I calculated the band gaps for 10 crystals of space group P-4m2 that contain oxygen with PBEsol, using SIESTA 5.4.2, and list the results below. The mean atomic mass is not a calculated result but follows directly from the formula.

| crystal | band gap (eV) | mean atomic mass (u) |
|---|---|---|
| HfTi3O8 | 2.05 | 37.51 |
| Hf3GeO8 | 1.03 | 61.34 |
| Y2Cr2S3O3 | 0.00 | 42.60 |
| MgZn3O4 | 1.31 | 35.56 |
| Li4Ti2SiGeO10 | 3.45 | 21.34 |
| NbSnO4 | 0.00 | 45.94 |
| LuNbO4 | 1.28 | 55.31 |
| MgHg3O4 | 0.00 | 86.26 |
| Hf3WO8 | 0.00 | 70.61 |
| Y2Co2S3O3 | 0.00 | 43.99 |

I see a general tendency for the mean atomic mass to decrease as the band gap increases. Hf3GeO8 and Y2Cr2S3O3 go against this: Hf3GeO8 has the larger band gap of the two (1.03 eV against 0.00 eV), yet its mean atomic mass is higher (61.34 u against 42.60 u). There is a further exception in my results. For LuNbO4 I obtain a band gap of 1.28 eV and a mean atomic mass of 55.31 u, whereas for Y2Co2S3O3 the values are 0.00 eV and 43.99 u. So LuNbO4 has the larger band gap, yet its mean atomic mass is higher than that of Y2Co2S3O3.

Band gaps calculated with PBEsol are usually smaller than measured ones.